The mean nearest-neighbour distance and formation energy given here for 8 crystals that contain yttrium are calculated values (SevenNet-l3i5, SevenNet 0.13.0). The column of mean atomic masses follows from the formulas and requires no calculation of the crystals.

| crystal | structure | mean nearest-neighbour distance (Å) | mean atomic mass (u) | formation energy (eV/atom) |
|---|---|---|---|---|
| Ho3YN4 | Pm-3m | 2.4447 | 80.0 | -1.767 |
| Y2Br3N | Ibam | 2.5949 | 71.9 | -1.873 |
| YScBi2O6 | P3m1 | 2.2808 | 64.8 | -2.239 |
| La4Y2O9 | C2/m | 2.3391 | 58.5 | -3.444 |
| YNi4B | P6/mmm | 2.2523 | 55.7 | -0.504 |
| LaYO3 | P2/m | 2.3291 | 55.2 | -3.439 |
| Y4SiO8 | C2/m | 2.0471 | 39.4 | -3.175 |
| Y2Si2O7 | C2/m | 1.7575 | 31.5 | -3.222 |

The mean nearest-neighbour distance tends to increase with the mean atomic mass: crystals whose mean atomic mass is higher mostly have a larger mean nearest-neighbour distance. Compared with Y2Br3N, Ho3YN4 has a higher mean atomic mass (80.0 u against 71.9 u) and nevertheless a smaller mean nearest-neighbour distance (2.4447 Å against 2.5949 Å). With 2.5949 Å, the mean nearest-neighbour distance of Y2Br3N is the largest in the set. With 1.7575 Å, that of Y2Si2O7 is the smallest.